Crystals of two elements compared by Fermi velocity and density of states near the Fermi level

We calculate the Fermi velocity and density of states near the Fermi level of 6 crystals of two elements with revPBE in PySCF and collect the values in the table below. Before these calculations, PBE relaxes the crystal structures. The formula alone fixes the mean atomic mass, so it is not a calculated result.

```
crystal	mean Fermi velocity (×10⁵ m/s)	DOS within 0.2 eV of the Fermi level (states/eV per atom)	mean atomic mass (u)
InPt3 (Cu3Au type)	3.79	0.78	175.0
ZrS (rock salt)	7.84	0.71	61.6
ScS (rock salt)	7.21	0.54	38.5
Pt3Sn (Cu3Au type)	2.98	0.31	176.0
TiRu (CsCl type)	6.69	0.26	74.5
AlAg (Pmmn)	9.47	0.24	67.4
```

The Fermi velocity ranges from 2.98 ×10⁵ m/s for Pt3Sn to 9.47 ×10⁵ m/s for AlAg. The Fermi velocity and the mean atomic mass largely move in opposite directions. AlAg breaks the pattern relative to ScS. Its Fermi velocity is higher (9.47 ×10⁵ m/s against 7.21 ×10⁵ m/s), and still its mean atomic mass is higher (67.4 u against 38.5 u).